## Crystals that contain oxygen: band gap and maximum atomic spin moment

For 7 crystals that contain oxygen, the band gap and maximum atomic spin moment were calculated with PBE0, using VASP 6.6.1. The results are given in the following table. These calculations were performed on structures relaxed in advance with LDA.

| crystal | band gap (eV) | max. spin moment of an atom (μB) |
|---|---|---|
| Mn2P2O7 (P2_1/c) | 5.410 | 4.60 |
| MnZn6O8 (Fm-3m) | 4.087 | 2.96 |
| Mn2P2O7 (C2/m) | 5.338 | 4.59 |
| ZrTiMn2O6 (R3) | 3.304 | 4.45 |
| TiMn2SnO6 (R3) | 2.998 | 4.49 |
| HfTiMn2O6 (R3) | 3.390 | 4.46 |
| La3GdO6 (P3m1) | 6.226 | 6.85 |

On the whole, the band gap increased with the maximum atomic spin moment, so that crystals with a larger maximum atomic spin moment mostly had a larger band gap. An exception to this tendency was TiMn2SnO6: its maximum atomic spin moment was larger than that of MnZn6O8 (4.49 μB against 2.96 μB), yet its band gap was smaller (2.998 eV against 4.087 eV). Averaged over the 3 crystals that contain titanium, the band gap was 3.231 eV, compared with 5.265 eV for the remaining crystals.

The calculations themselves did not show that all the crystals were attainable, and some were known only as theoretical structures.